We ran r2SCAN calculations in VASP 6.6.1 for 11 lanthanum-doped crystals. The table shows the resulting gap between filled and empty levels and maximum atomic spin moment.

| crystal | crystal structure | defect | gap between filled and empty levels (eV) | max. spin moment of an atom (μB) |
|---|---|---|---|---|
| Sr2NiTeO6 | I4/m | La-doped, cell of 50 atoms | 0.0 | 1.60 |
| Ba2H3NO6 | P-62m | La-doped, cell of 24 atoms | 0.0 | 0.26 |
| ZrO2 | I4_1/amd | La-doped, cell of 54 atoms | 0.0 | 0.11 |
| CaClF | P6_3/mmc | La-doped, cell of 24 atoms | 0.0 | 0.42 |
| TiO2 | I4_1/amd | La-doped, cell of 30 atoms | 0.0 | 0.18 |
| Ca2Mg4AsN3 | Cm | La-doped, cell of 30 atoms | 0.2 | 0.11 |
| HfO2 | Pca2_1 | La-doped, cell of 24 atoms | 0.4 | 0.46 |
| CaH2CClO3 | C2/m | La-doped, cell of 32 atoms | 0.5 | 0.15 |
| ZrHfO4 | Pc | La-doped, cell of 24 atoms | 0.7 | 0.52 |
| HfSiC2 | R3m | La-doped, cell of 28 atoms | 0.8 | 0.39 |
| SrO2 | Cmcm | La-doped, cell of 36 atoms | 1.6 | 0.43 |

Sorting by gap between filled and empty levels does not bring any clear order into the maximum atomic spin moment.